Below you will find 6 point defects in crystals that contain nitrogen, each with its defect formation energy, outward shift of the neighbours and maximum shift of a host atom as calculated in VASP 6.6.1 with r2SCAN.

| crystal | crystal structure | defect | defect formation energy (eV) | mean outward shift of neighbours (Å) | max. shift of a host atom (Å) |
|---|---|---|---|---|---|
| ZrHfTiN3 | P3m1 | Zr-on-Ti antisite, cell of 24 atoms | 0.063 | 0.050 | 0.1 |
| ZnN2O6 | Pa-3 | Zn vacancy, cell of 35 atoms | 6.382 | 0.099 | 0.1 |
| Zr3CN | R3c | N vacancy, cell of 29 atoms | 3.828 | 0.080 | 0.1 |
| Ti2NbMoN4 | P-3m1 | N vacancy (next to 3 Nb and 3 Ti), cell of 31 atoms | 3.282 | 0.067 | 0.1 |
| WMoN2 | P-6m2 | W-on-Mo antisite, cell of 36 atoms | 0.590 | −0.031 | 0.0 |
| Hf3TiC2N2 | R3m | Hf vacancy (site 1 of 3), cell of 31 atoms | 5.676 | 0.101 | 0.1 |

- On the whole, the defect formation energy goes up with the outward shift of the neighbours: where the outward shift of the neighbours is larger, the defect formation energy is mostly higher too.
- Compare the Zr-on-Ti antisite in ZrHfTiN3 with the W-on-Mo antisite in WMoN2: the outward shift of the neighbours is 0.050 Å for the Zr-on-Ti antisite in ZrHfTiN3 and −0.031 Å for the W-on-Mo antisite in WMoN2, so the Zr-on-Ti antisite in ZrHfTiN3 has the larger outward shift of the neighbours. Even so, its defect formation energy of 0.063 eV is lower than the 0.590 eV of the W-on-Mo antisite in WMoN2.
- Of the crystals in the table, the Zn vacancy in ZnN2O6 has the highest defect formation energy (6.382 eV) and the Zr-on-Ti antisite in ZrHfTiN3 the lowest defect formation energy (0.063 eV).

The defects are neutral, and their energies refer to atoms exchanged with the pure elements.